We have now calculated the minimum direct gaps for 9 crystals that contain hafnium, using G0W0@r2SCAN in VASP 6.6.1, and the results are collected in the table. All geometries come from an earlier relaxation with r2SCAN. The mean atomic mass is not a calculated result. It follows directly from the formula.

| crystal | mean atomic mass (u) | minimum direct gap (eV) |
|---|---|---|
| HfTi3O8 (R-3m) | 38 | 2.77 |
| ZrHfPb2O6 (P4/mmm) | 78 | 2.96 |
| Ba2HfTiO6 (P4/mmm) | 60 | 3.63 |
| Hf2CN4 (P-3m1) | 61 | 3.89 |
| HfO2 (Pnma) | 70 | 4.89 |
| Ba2ZrHfO6 (Fm-3m) | 64 | 5.06 |
| Zr3HfO8 (R-3m) | 48 | 5.22 |
| Sr3HfSnO7 (I4mm) | 56 | 5.35 |
| HfZnO3 (R-3) | 58 | 6.04 |

Across these crystals, the minimum direct gap does not follow the mean atomic mass in any obvious direction.